I calculated the formation energy, density and mean nearest-neighbour distance of 19 crystals that contain nitrogen with SevenNet-l3i5 in SevenNet 0.13.0, and the results are in the table below. The mean atomic mass in the table is not a result of the calculations. It follows directly from the formula.

| crystal | structure | formation energy (eV/atom) | density (g/cm³) | mean atomic mass (u) | mean nearest-neighbour distance (Å) |
|---|---|---|---|---|---|
| HfTi3TaN5 | R3m | -1.6089 | 9.26 | 57.3 | 2.16 |
| Sc3GaN4 | Cmmm | -1.4566 | 4.82 | 32.6 | 2.23 |
| Si3GeN4O2 | P1 | -1.3860 | 3.23 | 24.5 | 1.69 |
| Ti2VCN2 | I4mm | -1.2574 | 5.43 | 31.1 | 2.08 |
| Sc2InN3 | C2/m | -1.1928 | 5.65 | 41.1 | 2.27 |
| TaNb2N3 | P-6m2 | -1.0895 | 10.38 | 68.1 | 2.22 |
| ScAl2Ga2N5 | R3m | -1.0584 | 4.30 | 30.8 | 1.95 |
| NbVN2 | P4/mmm | -0.8972 | 7.09 | 43.0 | 2.15 |
| Sc2CoSiN4 | P-6m2 | -0.8235 | 4.28 | 29.1 | 1.92 |
| Al3Ga3PN5 | P1 | -0.7254 | 4.38 | 32.6 | 1.96 |
| AlGa3PN3 | Pm | -0.4265 | 4.82 | 38.6 | 1.99 |
| CrN | rock salt | -0.4255 | 6.10 | 33.0 | 2.08 |
| Si3GeC2N8 | Pm | -0.2126 | 3.67 | 20.9 | 1.61 |
| AlGa6N7 | C2/m | -0.1715 | 6.73 | 38.8 | 2.09 |
| In4As3N | P-43m | -0.0413 | 5.78 | 87.3 | 2.42 |
| AlIn4N5 | R-3m | 0.0632 | 7.62 | 55.6 | 2.28 |
| RuWCN | P6_3mc | 0.2400 | 12.41 | 77.7 | 2.11 |
| AgS3N | R3c | 0.4237 | 3.76 | 43.6 | 1.87 |
| Cu4BrN | P-43m | 0.4506 | 5.35 | 58.0 | 1.94 |

Of all the crystals here, In4As3N has the largest mean nearest-neighbour distance (2.42 Å), while Si3GeC2N8 has the smallest (1.61 Å). Crystals with a larger mean nearest-neighbour distance mostly have a higher density as well.

Compare In4As3N and RuWCN: the mean nearest-neighbour distance is larger for In4As3N (2.42 Å, against 2.11 Å), but the density is lower (5.78 g/cm³, against 12.41 g/cm³). Of Sc3GaN4 and CrN, Sc3GaN4 has the larger mean nearest-neighbour distance, 2.23 Å to 2.08 Å, and still its density (4.82 g/cm³) is lower than that of CrN (6.10 g/cm³). So this pair breaks the tendency too. With mean nearest-neighbour distances of 2.08 Å and 2.11 Å, CrN and RuWCN hardly differ in this respect. In density, though, they are clearly apart: 6.10 g/cm³ for CrN and 12.41 g/cm³ for RuWCN. Keep in mind that these calculations say nothing about whether each crystal can actually be made. Some of them are known only on paper.